Listed below are the density and volume per atom of 11 crystals of two elements. The values were calculated with ABINIT at the PBEsol level. The values of the mean atomic mass are derived from the composition alone and are not results of the calculations.

```json
[
  {"crystal": "NbRh", "structure": "P4/mmm", "mean atomic mass (u)": 97.9, "density (g/cm³)": 10.62, "volume per atom (Å³)": 15.3},
  {"crystal": "NiPt", "structure": "P4/mmm", "mean atomic mass (u)": 126.9, "density (g/cm³)": 16.41, "volume per atom (Å³)": 12.8},
  {"crystal": "CoIr", "structure": "WC type", "mean atomic mass (u)": 125.6, "density (g/cm³)": 16.71, "volume per atom (Å³)": 12.5},
  {"crystal": "TiTa", "structure": "Cmmm", "mean atomic mass (u)": 114.4, "density (g/cm³)": 11.11, "volume per atom (Å³)": 17.1},
  {"crystal": "NbPd2", "structure": "Immm", "mean atomic mass (u)": 101.9, "density (g/cm³)": 11.09, "volume per atom (Å³)": 15.3},
  {"crystal": "PtMo", "structure": "WC type", "mean atomic mass (u)": 145.5, "density (g/cm³)": 16.08, "volume per atom (Å³)": 15.0},
  {"crystal": "VAs", "structure": "CsCl type", "mean atomic mass (u)": 62.9, "density (g/cm³)": 6.31, "volume per atom (Å³)": 16.6},
  {"crystal": "RbCl", "structure": "rock salt", "mean atomic mass (u)": 60.5, "density (g/cm³)": 2.85, "volume per atom (Å³)": 35.3},
  {"crystal": "TiS2", "structure": "CdI2 type", "mean atomic mass (u)": 37.3, "density (g/cm³)": 3.36, "volume per atom (Å³)": 18.4},
  {"crystal": "TaP", "structure": "I4_1md", "mean atomic mass (u)": 106.0, "density (g/cm³)": 11.37, "volume per atom (Å³)": 15.5},
  {"crystal": "VSe2", "structure": "CdI2 type", "mean atomic mass (u)": 69.6, "density (g/cm³)": 6.03, "volume per atom (Å³)": 19.2}
]
```

The upper end of the volume per atom range is occupied by RbCl (35.3 Å³) and the lower end by CoIr (12.5 Å³). A broad inverse correlation between density and volume per atom is observed, with a higher density mostly going together with a smaller volume per atom.

One counterexample is found in TiTa, whose density is higher than that of NbRh (11.11 g/cm³ against 10.62 g/cm³) while its volume per atom is larger (17.1 Å³ against 15.3 Å³). For TiTa, a larger volume per atom than for NbRh is calculated, yet its density is higher. The reason is the mean atomic mass, 114.4 u for TiTa against 97.9 u for NbRh.